Below are calculated values for 6 elemental crystals. The table gives the density of states at the Fermi level and Fermi velocity, computed with PW91 in FLEUR. Relaxation of the structures was done earlier, with PBEsol.

| crystal | DOS at the Fermi level (states/eV per atom) | mean Fermi velocity (×10⁵ m/s) |
|---|---|---|
| Al (bcc) | 0.416 | 16.44 |
| Al (P6/mmm) | 0.449 | 13.57 |
| Cu (fcc) | 0.296 | 11.00 |
| Ir (fcc) | 0.923 | 8.06 |
| Fe (fcc) | 1.601 | 3.88 |
| Ni (fcc) | 1.591 | 2.97 |

The density of states at the Fermi level and the Fermi velocity tend to move in opposite directions. A higher density of states at the Fermi level usually comes with a lower Fermi velocity. An exception to the trend: Al (bcc) has a higher density of states at the Fermi level than Cu (0.416 states/eV per atom against 0.296 states/eV per atom), but a higher Fermi velocity (16.44 ×10⁵ m/s against 11.00 ×10⁵ m/s). The Fermi velocity is highest for Al (bcc) (16.44 ×10⁵ m/s) and lowest for Ni (2.97 ×10⁵ m/s).